Crystals of space group I-42d that contain tellurium compared by mean nearest-neighbour distance and lattice parameter c

Calculated values only: mean nearest-neighbour distance and lattice parameter c of 8 crystals of space group I-42d that contain tellurium, obtained with UPET at the PET-OMat-S level. Mean atomic masses come from the formulas, not from the calculations.

\begin{tabular}{lrrr}
\hline
crystal & mean nearest-neighbour distance (Å) & c (Å) & mean atomic mass (u) \\
\hline
GaCuTe2 & 2.61 & 12.15 & 97 \\
GaAgTe2 & 2.71 & 12.29 & 108 \\
Mg2TeSe & 2.66 & 12.47 & 64 \\
GaAuTe2 & 2.72 & 12.49 & 130 \\
InCuTe2 & 2.67 & 12.63 & 108 \\
ZnCdTe2 & 2.73 & 12.72 & 108 \\
AgInTe2 & 2.83 & 12.95 & 119 \\
MgCdTe2 & 2.83 & 13.17 & 98 \\
\hline
\end{tabular}

In general, mean nearest-neighbour distance and lattice parameter c go up together here, with a few departures. GaAgTe2 and Mg2TeSe go against this: GaAgTe2 has the larger mean nearest-neighbour distance (2.71 Å against 2.66 Å), yet its lattice parameter c is smaller, 12.29 Å against 12.47 Å. Going down the group, with one element exchanged at each step, the lattice parameter c rises every time: GaCuTe2 12.15 Å, GaAgTe2 12.29 Å, GaAuTe2 12.49 Å. Splitting the table, the 3 crystals that contain gallium give a mean lattice parameter c of 12.31 Å, and the remaining ones 12.79 Å.